Listed below are 16 nitrogen-doped crystals with their distance to the site's neighbours, change in volume per atom and substitution energy, as obtained from PET-MAD-S 1.6 calculations in UPET 0.3.1.

| crystal | crystal structure | defect | mean distance to neighbours (Å) | change in volume (%) | substitution energy (eV) |
|---|---|---|---|---|---|
| Ba2Ag2CS | P-6m2 | N-doped, cell of 24 atoms | 2.899 | 1.98 | -2.712 |
| AcH2 | fluorite | N-doped, cell of 48 atoms | 2.453 | 0.90 | -1.445 |
| Ge3Sn2C | P3m1 | N-doped, cell of 24 atoms | 1.938 | 0.80 | -0.679 |
| Si2GeC | R3m | N-doped, cell of 32 atoms | 2.071 | 0.48 | 0.152 |
| VC | rock salt | N-doped, cell of 32 atoms | 2.128 | -0.10 | -1.232 |
| HfTa4C5 | C2/m | N-doped, cell of 30 atoms | 2.301 | -0.10 | -0.883 |
| HfC | rock salt | N-doped, cell of 32 atoms | 2.333 | -0.45 | -2.300 |
| WSi2C3 | P3m1 | N-doped, cell of 48 atoms | 1.908 | -0.48 | -1.464 |
| Hf2TlC | P6_3/mmc | N-doped, cell of 32 atoms | 2.266 | -0.52 | -1.421 |
| HfTaB2 | P4/mmm | N-doped, cell of 32 atoms | 2.304 | -0.91 | -3.007 |
| NbS | NiAs type | N-doped, cell of 36 atoms | 2.277 | -1.09 | 0.665 |
| Y2H2C | P-3m1 | N-doped, cell of 30 atoms | 2.492 | -1.41 | -3.212 |
| ZnS | wurtzite | N-doped, cell of 36 atoms | 1.949 | -2.61 | 3.074 |
| Ge7Pb | Pmm2 | N-doped, cell of 32 atoms | 2.235 | -3.21 | 1.511 |
| Cu3AsSe4 | I-42m | N-doped, cell of 32 atoms | 1.928 | -4.13 | 1.852 |
| SiGe | zinc blende | N-doped, cell of 32 atoms | 1.984 | -4.46 | 1.393 |

A higher substitution energy mostly goes with a smaller distance to the site's neighbours in this set. The tendency does not hold in every case. Compare N-doped NbS and N-doped WSi2C3: the former has the higher substitution energy (0.665 eV against -1.464 eV), but its distance to the site's neighbours is larger (2.277 Å against 1.908 Å).

Substitution energy: 1.511 eV (N-doped Ge7Pb) against -0.679 eV (N-doped Ge3Sn2C). Distance to the site's neighbours: 2.235 Å (N-doped Ge7Pb) against 1.938 Å (N-doped Ge3Sn2C). Here too the substitution energy of N-doped Ge7Pb is higher and its distance to the site's neighbours is larger, contrary to the tendency. Of all entries, N-doped ZnS has the highest substitution energy, 3.074 eV, and N-doped Y2H2C the lowest substitution energy, -3.212 eV. Neutral defects only. The reference for exchanged atoms is the pure elements.